The table lists density and volume per atom for 13 crystals that contain tellurium, calculated with PBEsol in VASP. Mean atomic masses are taken from the formulas, not from the calculations.

\begin{tabular}{lrrrr}
\hline
crystal & structure & mean atomic mass (u) & density (g/cm³) & volume per atom (Å³) \\
\hline
CuPb2TeO6 & Fm-3m & 70.2 & 9.3 & 12.577 \\
TlCu2Te2 & I4/mmm & 117.3 & 8.3 & 23.512 \\
Cd2TeSe & P4/mmm & 107.8 & 7.2 & 24.838 \\
ScCoTe & half-Heusler & 77.2 & 7.2 & 17.782 \\
GeSnBi2Te5 & Cm & 138.6 & 7.1 & 32.442 \\
In2Sb2Te3Se3 & Imm2 & 109.3 & 6.6 & 27.410 \\
TeSe & P1 & 103.3 & 6.2 & 27.768 \\
Y3Te3N & P-62m & 94.8 & 5.8 & 27.159 \\
ScGaIn2Te6 & P-6m2 & 111.0 & 5.7 & 32.249 \\
RbAg2SbTe4 & I-42m & 116.7 & 5.5 & 35.181 \\
GaCuTeS & I2\_12\_12\_1 & 73.2 & 5.5 & 22.303 \\
MnZnTe2 & R3m & 93.9 & 5.3 & 29.187 \\
Ca2TeSeO6 & Pm & 38.3 & 4.5 & 14.196 \\
\hline
\end{tabular}

Crystals with a larger volume per atom tend to have a higher mean atomic mass. The tendency does not hold in every case. Compare MnZnTe2 and TlCu2Te2: the former has the larger volume per atom (29.187 Å³ against 23.512 Å³), but its mean atomic mass is lower (93.9 u against 117.3 u). The largest volume per atom in the table belongs to RbAg2SbTe4 (35.181 Å³), the smallest volume per atom to CuPb2TeO6 (12.577 Å³). The 3 crystals that contain copper have a mean volume per atom of 19.464 Å³, the remaining ones a mean of 26.821 Å³.